### Calculated volume per atom, density of states near the Fermi level and density for crystals that contain tantalum

Listed below are the volume per atom, density of states near the Fermi level and density of 8 crystals that contain tantalum, as calculated with PBE in CP2K.

```
crystal    structure  volume per atom (Å³)  DOS within 0.2 eV of the Fermi level (states/eV per atom)  density (g/cm³)
TaWMoN3           R3                 10.46                                                        0.5             13.3
ZrTaSi4         F222                 15.57                                                        0.2              6.8
TiTaSiGe        Pmmn                 15.93                                                        0.5              8.6
TaNbMo2      Heusler                 16.92                                                        0.6             11.4
Ta3Nb3Ga4       Amm2                 16.93                                                        0.4             10.8
TaAgP2          R-3m                 17.52                                                        0.4              8.3
TaVS8           P422                 18.21                                                        0.3              4.5
TaWS8           P422                 18.83                                                        0.3              5.5
```

The volume per atom and the density tend to move in opposite directions: where the volume per atom is larger, the density is usually lower. Ta3Nb3Ga4 and ZrTaSi4 go against this tendency. With a volume per atom of 16.93 Å³, Ta3Nb3Ga4 is above ZrTaSi4 (15.57 Å³), while the density of Ta3Nb3Ga4, 10.8 g/cm³, is higher than that of ZrTaSi4, 6.8 g/cm³.

Heavier atoms make Ta3Nb3Ga4 the denser of the two. Its mean atomic mass is 110.0 u, while that of ZrTaSi4 is 64.1 u, and this more than offsets the larger volume per atom of Ta3Nb3Ga4. Looking at the volume per atom column, the values range from 10.46 Å³ for TaWMoN3 up to 18.83 Å³ for TaWS8.

PBE usually gives volumes slightly larger than measured, and so densities slightly too low.